For 10 crystals of space group P-43m that contain antimony we list here the formation energy and lattice parameter a, which were obtained from calculations with PBEsol, carried out in ABINIT. The mean atomic mass in the table is not a result of the calculations but follows directly from the chemical formula.

| crystal | formation energy (eV/atom) | a (Å) | mean atomic mass (u) |
|---|---|---|---|
| Hf4CoIr3Sb4 | −0.8616 | 6.2046 | 153 |
| Zr4CoIr3Sb4 | −0.9128 | 6.2306 | 124 |
| TaNb3Ru4Sb4 | −0.3940 | 6.1269 | 113 |
| Ti4CoIr3Sb4 | −0.7652 | 6.0429 | 110 |
| Mg4AgAu3Sb4 | −0.3917 | 6.4621 | 107 |
| LuY3Ni4Sb4 | −0.9327 | 6.2495 | 97 |
| Mg4Ag3AuSb4 | −0.2979 | 6.4708 | 92 |
| Mg4AgPd3Sb4 | −0.5345 | 6.3208 | 84 |
| Mg4Cu4SnSb3 | −0.2696 | 6.1543 | 70 |
| Mg4Cu4Sn3Sb | −0.2328 | 6.1505 | 69 |

Comparing the mean atomic mass with the formation energy, one finds that a higher mean atomic mass goes with a lower formation energy in most of the table. The tendency does not hold everywhere. Compared with LuY3Ni4Sb4, TaNb3Ru4Sb4 has the higher mean atomic mass (113 u against 97 u) but a formation energy that is higher, −0.3940 eV/atom against −0.9327 eV/atom. Where a single element is replaced by the next one down its group, the formation energy goes up at some steps and down at others, as the series Ti4CoIr3Sb4 −0.7652 eV/atom, Zr4CoIr3Sb4 −0.9128 eV/atom, Hf4CoIr3Sb4 −0.8616 eV/atom shows.